# The lattice parameter a, maximum zone-centre phonon frequency without LO shift, minimum direct gap and minimum optical phonon frequency of crystals of space group R-3m that contain sulfur

This table gives the lattice parameter a, maximum zone-centre phonon frequency without LO shift, minimum direct gap and minimum optical phonon frequency of 10 crystals of space group R-3m that contain sulfur. The figures were calculated, using r2SCAN+rVV10 within VASP 6.6.1.

```
crystal  a (Å)  max. phonon at Γ, no LO shift (cm⁻¹)  minimum direct gap (eV)  min. optical phonon at Γ (cm⁻¹)
BS       3.048                                1047.0                      3.4                           211.04
AlS      3.569                                 502.0                      2.8                            92.28
GaS      3.589                                 368.7                      2.1                            83.90
As2S3    3.607                                 346.8                      1.0                           -35.86
In2S3    3.804                                 297.1                      1.4                           -83.27
InS      3.874                                 297.4                      1.2                            47.80
Sb2S3    3.889                                 293.1                      0.5                            52.09
Bi2S3    4.017                                 269.3                      1.0                            41.29
Y2Te2S   4.183                                 241.0                      1.4                            49.55
Bi2Te2S  4.261                                 202.4                      0.6                            36.65
```

For the minimum direct gap, the extremes are BS (3.4 eV) and Sb2S3 (0.5 eV), the former being the largest and the latter the smallest. The lattice parameter a and the minimum direct gap tend to move in opposite directions: a larger lattice parameter a mostly goes with a smaller minimum direct gap. Compare Y2Te2S with As2S3. The lattice parameter a is 4.183 Å for Y2Te2S and 3.607 Å for As2S3, so Y2Te2S has the larger lattice parameter a, but its minimum direct gap is larger: 1.4 eV against 1.0 eV. With lattice parameters a of 3.569 Å and 3.607 Å, AlS and As2S3 are close in this respect, yet the minimum direct gap is 2.8 eV for the one and 1.0 eV for the other.

The phonon frequencies are listed below. Bear in mind that a negative value represents an imaginary frequency, so a structure with one is not stable in this form.